# On the electron affinity, ionisation energy and minimum direct gap of films with (10-10) faces

The table lists the electron affinity, ionisation energy and minimum direct gap of 14 films with (10-10) faces, calculated with PBEsol in Quantum ESPRESSO 7.5.

| crystal | crystal structure | film | electron affinity (eV) | ionisation energy (eV) | minimum direct gap (eV) |
|---|---|---|---|---|---|
| BaSr2O3(10-10) | P-3m1 | 6.4 Å | 1.1 | 1.5 | 0.64 |
| SiC(10-10) | P6_3mc | 8.0 Å, H-capped | 2.4 | 5.0 | 2.64 |
| SrCa2F6(10-10) | P-3m1 | 6.8 Å | 1.5 | 7.6 | 6.13 |
| InP(10-10) | wurtzite | 14.4 Å | 4.2 | 5.1 | 0.91 |
| HgTe(10-10) | P3_121 | 10.4 Å | 4.5 | 4.9 | 0.34 |
| GaAs(10-10) | wurtzite | 6.9 Å | 3.9 | 5.0 | 1.11 |
| Ga2SbP(10-10) | – | 8 Å, P at the surface | 4.7 | 5.3 | 0.69 |
| BP(10-10) | – | 8 Å, B at the surface | 4.5 | 5.1 | 1.64 |
| ScAl2GaO6(10-10) | P-3m1 | 8.2 Å | 3.8 | 6.2 | 2.46 |
| CuI(10-10) | wurtzite | 14.5 Å | 3.2 | 4.6 | 1.42 |
| YAuO2(10-10) | P6_3/mmc | 12.2 Å | 3.0 | 5.6 | 2.54 |
| AlGa2N3(10-10) | – | 8 Å, Al at the surface | 3.7 | 5.5 | 1.90 |
| Ga2BN3(10-10) | – | 8 Å, B at the surface | 3.9 | 6.0 | 2.09 |
| SiGe(10-10) | wurtzite | 13.5 Å, H-capped | 3.7 | 4.3 | 0.61 |

As a tendency, the ionisation energy is higher in those crystals whose minimum direct gap is larger. SiC(10-10) and AlGa2N3(10-10) go against this tendency: SiC(10-10) has the larger minimum direct gap of the two (2.64 eV against 1.90 eV), yet its ionisation energy, 5.0 eV, is lower than that of AlGa2N3(10-10), 5.5 eV. The largest minimum direct gap in the table belongs to SrCa2F6(10-10), the smallest minimum direct gap to HgTe(10-10).